**Table of mean nearest-neighbour distance, band gap and effective electron mass for crystals that contain oxygen**

For 9 crystals that contain oxygen, the table gives the mean nearest-neighbour distance, band gap and effective electron mass. The values come from calculations with AM05, carried out in VASP.

| crystal | mean nearest-neighbour distance (Å) | band gap (eV) | electron mass (mₑ) |
|---|---|---|---|
| GeC3O8 (C2) | 1.409 | 3.9 | 0.899 |
| TiSiO4 (Cmmm) | 1.826 | 1.1 | 0.830 |
| LuYAl2O6 (Imm2) | 1.950 | 4.5 | 0.781 |
| AlInB2O6 (R-3) | 1.516 | 4.1 | 0.641 |
| Sr3Ti2O7 (I4/mmm) | 2.108 | 1.9 | 0.581 |
| LiZr2AsO6 (P4/mmm) | 2.183 | 0.5 | 0.423 |
| BaSn2PbO6 (Amm2) | 2.168 | 1.3 | 0.369 |
| ZrGeSn2O8 (Pmm2) | 1.994 | 0.9 | 0.220 |
| SnO2 (rutile) | 2.072 | 0.9 | 0.184 |

The mean nearest-neighbour distance mostly falls as the effective electron mass rises. One exception is LiZr2AsO6. Its effective electron mass of 0.423 mₑ exceeds the 0.184 mₑ of SnO2, but its mean nearest-neighbour distance (2.183 Å) is larger than that of SnO2 (2.072 Å). With AM05, calculated band gaps usually fall below the measured values.